Lattice parameter c, density of states near the Fermi level and Young's modulus for a set of crystals of space group I4mm that contain platinum

The entries in the table are the lattice parameter c, density of states near the Fermi level and Young's modulus of 7 crystals of space group I4mm that contain platinum, computed with PBEsol in VASP 6.6.1.

```json
[
  {"crystal": "YCdPt", "c (Å)": 9.18, "DOS within 0.2 eV of the Fermi level (states/eV per atom)": 0.380, "Young's modulus (GPa)": 91},
  {"crystal": "SrGa3Pt", "c (Å)": 10.58, "DOS within 0.2 eV of the Fermi level (states/eV per atom)": 0.412, "Young's modulus (GPa)": 85},
  {"crystal": "AlNiPt", "c (Å)": 9.34, "DOS within 0.2 eV of the Fermi level (states/eV per atom)": 0.435, "Young's modulus (GPa)": 199},
  {"crystal": "YZnPt", "c (Å)": 9.05, "DOS within 0.2 eV of the Fermi level (states/eV per atom)": 0.446, "Young's modulus (GPa)": 82},
  {"crystal": "LaGa3Pt", "c (Å)": 10.46, "DOS within 0.2 eV of the Fermi level (states/eV per atom)": 0.452, "Young's modulus (GPa)": 102},
  {"crystal": "BaGa3Pt", "c (Å)": 10.60, "DOS within 0.2 eV of the Fermi level (states/eV per atom)": 0.487, "Young's modulus (GPa)": 82},
  {"crystal": "CoNiPt", "c (Å)": 10.57, "DOS within 0.2 eV of the Fermi level (states/eV per atom)": 1.113, "Young's modulus (GPa)": 298}
]
```

For these crystals, the Young's modulus and the density of states near the Fermi level appear to be unrelated.